**The band gap, electron affinity and ionisation energy of films that contain aluminium**

Using GPAW, the band gap, electron affinity and ionisation energy of 7 films that contain aluminium were calculated with PBEsol. The results are set out in the table below. The crystal structures had been relaxed beforehand with another method, LDA.

```
crystal          crystal structure    film  band gap (eV)  electron affinity (eV)  ionisation energy (eV)
AlInSbP(11-20)                 R3m   4.2 Å           1.74                     3.5                    5.26
Ga3AlAs4(010)                   Cm   7.9 Å           1.47                     3.8                    5.23
Al2AsP(11-20)                 P3m1   3.9 Å           2.06                     3.8                    5.86
GaAlP2(11-20)                 P3m1  11.5 Å           1.48                     4.1                    5.58
Al2GaP3(11-20)                P3m1   7.7 Å           1.26                     4.3                    5.57
Al3GaSbAs3(010)                 Cm  10.2 Å           0.57                     4.5                    5.09
AlInS3(10-10)             P6_3/mmc  10.2 Å           0.96                     4.7                    5.65
```

No crystal in the table exceeds AlInS3(10-10) in electron affinity, which reaches 4.7 eV there, and none falls below AlInSbP(11-20), at 3.5 eV. There is a tendency for band gap and electron affinity to run in opposite directions: a larger band gap generally comes with a smaller electron affinity. The tendency has exceptions. One is Al2AsP(11-20), which has a larger band gap than AlInSbP(11-20) (2.06 eV against 1.74 eV) but an electron affinity of 3.8 eV, larger than the 3.5 eV of AlInSbP(11-20). The mean electron affinity is 3.9 eV for the 4 crystals that contain phosphorus and 4.3 eV for the rest of the table.